The table below lists the density of states near the Fermi level and maximum shift of a host atom of 7 boron interstitials in crystals that contain oxygen, all calculated at the PBEsol level with the unnamed plane-wave code.

\begin{tabular}{lrrrr}
\hline
crystal & crystal structure & defect & DOS within 0.4 eV of the Fermi level (states/eV per atom) & max. shift of a host atom (Å) \\
\hline
Ti6NO & P-31c & B interstitial, cell of 65 atoms & 0.734 & 0.035 \\
Ti6NO2 & P-31m & B interstitial, cell of 28 atoms & 0.556 & 0.089 \\
Ba2MoO4 & I4/mmm & B interstitial, cell of 36 atoms & 0.355 & 0.203 \\
IrO2 & P4\_2/mnm & B interstitial, cell of 25 atoms & 0.397 & 0.318 \\
CaIrO3 & Cmcm & B interstitial, cell of 31 atoms & 0.409 & 0.378 \\
SrLaFe2O6 & R32 & B interstitial, cell of 41 atoms & 0.393 & 0.684 \\
Ba2NaTa3O9 & P-3m1 & B interstitial, cell of 31 atoms & 0.191 & 1.286 \\
\hline
\end{tabular}

No crystal in the table exceeds the B interstitial in Ti6NO in density of states near the Fermi level (0.734 states/eV per atom), and none falls below the B interstitial in Ba2NaTa3O9 (0.191 states/eV per atom). In most cases, the crystal with the higher density of states near the Fermi level of a given pair is the one with the smaller maximum shift of a host atom. Compare the B interstitial in CaIrO3 with the B interstitial in Ba2MoO4. With 0.409 states/eV per atom against 0.355 states/eV per atom, the B interstitial in CaIrO3 has a higher density of states near the Fermi level, yet its maximum shift of a host atom of 0.378 Å is larger than the 0.203 Å of the B interstitial in Ba2MoO4.